**Effective electron mass and band gap calculated for crystals that contain tellurium**

The table below lists the effective electron mass and band gap of 12 crystals that contain tellurium. All values were calculated with GLLB-SC in GPAW. All calculations used structures that had been relaxed beforehand with r2SCAN+rVV10.

```
crystal,electron mass (mₑ),band gap (eV)
IrTe6Br3 (R-3c),0.4,1.7
W4TeS7 (R3m),0.6,1.6
ScGeBi3Te7 (P3m1),0.2,1.4
PbTe (Cmcm),0.2,1.3
MoTe2 (P6_3/mmc),0.5,1.2
Ge2TeSe (P2_1/m),0.2,1.0
Sn4Te2SeS (Pm),0.3,0.9
GeBi3SbTe7 (P3m1),0.2,0.9
ScGe2SbTe5 (P3m1),0.7,0.8
Bi3SbTe5Se (Cm),0.1,0.7
Ge2Sn2Te3Se (Pm),0.2,0.7
Mo4Te5Se2S (Cm),0.9,0.7
```

There is no clear connection between the effective electron mass and the band gap of these crystals. The 3 crystals that contain sulfur have a mean effective electron mass of 0.6 mₑ. For the others, the mean is 0.3 mₑ. At the upper end of the effective electron mass values is Mo4Te5Se2S, with 0.9 mₑ. At the lower end is Bi3SbTe5Se, with 0.1 mₑ.